## Films with (11-20) faces: electron affinity, ionisation energy, surface energy and mean nearest-neighbour distance

The table lists electron affinity, ionisation energy, surface energy and mean nearest-neighbour distance for 19 films with (11-20) faces, calculated with HSE06 in the unnamed code.

| crystal | crystal structure | film | electron affinity (eV) | ionisation energy (eV) | surface energy (J/m²) | mean nearest-neighbour distance (Å) |
|---|---|---|---|---|---|---|
| La2MgMnO6(11-20) | R-3 | 8.2 Å | 3.812 | 6.9 | 1.2 | 1.97 |
| Hf2CN4(11-20) | P-3m1 | 3.5 Å | 2.769 | 5.4 | 1.2 | 1.66 |
| ZnAlPS(11-20) | R3m | 13.4 Å | 3.736 | 6.3 | 0.7 | 2.31 |
| ZnSiO3(11-20) | R-3 | 9.5 Å | 3.470 | 8.2 | 1.2 | 1.76 |
| SrMg2As2(11-20) | P-3m1 | 17.6 Å | 2.671 | 4.6 | 0.8 | 2.75 |
| CsIBr2(11-20) | R-3m | 16.1 Å | 3.654 | 6.6 | 0.1 | 2.98 |
| InHgPSe(11-20) | R3m | 8.4 Å | 4.163 | 5.8 | 0.4 | 2.52 |
| Zn4CdTeSe4(11-20) | R3m | 6.1 Å | 3.471 | 6.1 | 0.3 | 2.46 |
| ScInSe2(11-20) | R3m | 9.6 Å | 3.566 | 5.0 | 0.5 | 2.67 |
| In4AsP3(11-20) | P3m1 | 4.2 Å | 3.302 | 6.0 | 0.5 | 2.50 |
| MgTiO3(11-20) | R3c | 5.1 Å | 2.634 | 7.7 | 1.3 | 1.84 |
| Al2Ga3SbP4(11-20) | R3m | 7.9 Å | 3.971 | 5.5 | 0.7 | 2.37 |
| ZrGe2O6(11-20) | P-31m | 9.8 Å | 3.246 | 8.7 | 1.3 | 1.86 |
| ZrZnN2(11-20) | P3m1 | 8.2 Å | 1.646 | 4.9 | 1.6 | 1.97 |
| CaSnO3(11-20) | R-3 | 8.3 Å | 3.487 | 7.3 | 1.2 | 2.07 |
| Zn2BeTeSe2(11-20) | P3m1 | 4.0 Å | 2.762 | 6.4 | 0.3 | 2.30 |
| ZnTe(11-20) | P6_422 | 5.0 Å | 3.466 | 5.4 | 0.3 | 2.58 |
| Y2ZnNiO6(11-20) | R-3 | 5.4 Å | 5.303 | 7.3 | 1.1 | 1.92 |
| ScInS2(11-20) | P6_3/mmc | 7.3 Å | 2.756 | 4.8 | 0.5 | 2.58 |

A larger mean nearest-neighbour distance tends to go with a lower surface energy in this set. SrMg2As2(11-20) and Zn2BeTeSe2(11-20) go against this: SrMg2As2(11-20) has the larger mean nearest-neighbour distance (2.75 Å against 2.30 Å), yet its surface energy is higher, 0.8 J/m² against 0.3 J/m².